# Computed density and volume per atom for crystals that contain nitrogen

The density and volume per atom of the 11 crystals that contain nitrogen in the following table are calculated values, obtained with revPBE as implemented in SIESTA. The mean atomic mass needs no calculation of the crystal and is obtained from the formula alone.

```json
[
  {"crystal": "NbCr3N4", "structure": "P4/mmm", "mean atomic mass (u)": 38, "density (g/cm³)": 6.49, "volume per atom (Å³)": 9.75},
  {"crystal": "Al3InN4", "structure": "Pmmm", "mean atomic mass (u)": 31, "density (g/cm³)": 5.32, "volume per atom (Å³)": 9.82},
  {"crystal": "ZrTiN2", "structure": "R-3m", "mean atomic mass (u)": 42, "density (g/cm³)": 6.27, "volume per atom (Å³)": 11.06},
  {"crystal": "ZrHfRuN3", "structure": "P2_1/m", "mean atomic mass (u)": 69, "density (g/cm³)": 9.77, "volume per atom (Å³)": 11.69},
  {"crystal": "Hf3NbN4", "structure": "P4/mmm", "mean atomic mass (u)": 86, "density (g/cm³)": 12.13, "volume per atom (Å³)": 11.71},
  {"crystal": "Zr3Hf2N5", "structure": "Immm", "mean atomic mass (u)": 70, "density (g/cm³)": 9.56, "volume per atom (Å³)": 12.17},
  {"crystal": "Zr5C2N3", "structure": "C2/m", "mean atomic mass (u)": 52, "density (g/cm³)": 6.83, "volume per atom (Å³)": 12.69},
  {"crystal": "Sr2HfMoN4", "structure": "C2/m", "mean atomic mass (u)": 63, "density (g/cm³)": 7.59, "volume per atom (Å³)": 13.83},
  {"crystal": "Zr5HfN8", "structure": "R-3m", "mean atomic mass (u)": 53, "density (g/cm³)": 6.40, "volume per atom (Å³)": 13.84},
  {"crystal": "ZnSnN2", "structure": "P3m1", "mean atomic mass (u)": 53, "density (g/cm³)": 6.04, "volume per atom (Å³)": 14.57},
  {"crystal": "Mg4N", "structure": "Pm-3m", "mean atomic mass (u)": 22, "density (g/cm³)": 2.07, "volume per atom (Å³)": 17.86}
]
```

Among the entries, Mg4N has the largest volume per atom at 17.86 Å³, while NbCr3N4 has the smallest, at 9.75 Å³. Across these entries, the volume per atom does not follow the density in any recognizable way. Dividing the mean atomic mass, in u, by the volume per atom, in Å³, and multiplying by 1.6605 yields the density in g/cm³.